### Volumes per atom of crystals of two elements

This table holds calculated values of volumes per atom for 12 crystals of two elements. The calculations used PBE and were run in CP2K 2026.2. Unlike the other columns, the mean atomic mass comes from the formula and not from the calculations.

```
crystal    structure  mean atomic mass (u)  volume per atom (Å³)
MnCo       CsCl type                 56.94                 11.60
CrP        NiAs type                 41.48                 12.34
WN       zinc blende                 98.92                 12.54
AlRh       CsCl type                 64.95                 13.58
AlRe3          Fm-3m                146.40                 14.57
Al3Pt2         P-3m1                 94.22                 16.27
LiCl       CsCl type                 21.20                 17.70
GeS        rock salt                 52.34                 20.04
In3Rh     Cu3Au type                111.84                 20.87
ZrO2          P3_121                 41.07                 25.84
BaS        rock salt                 84.70                 34.09
Sr3Ca     Cu3Au type                 75.73                 51.67
```

We find no clear link between the mean atomic mass and the volume per atom for this set of crystals.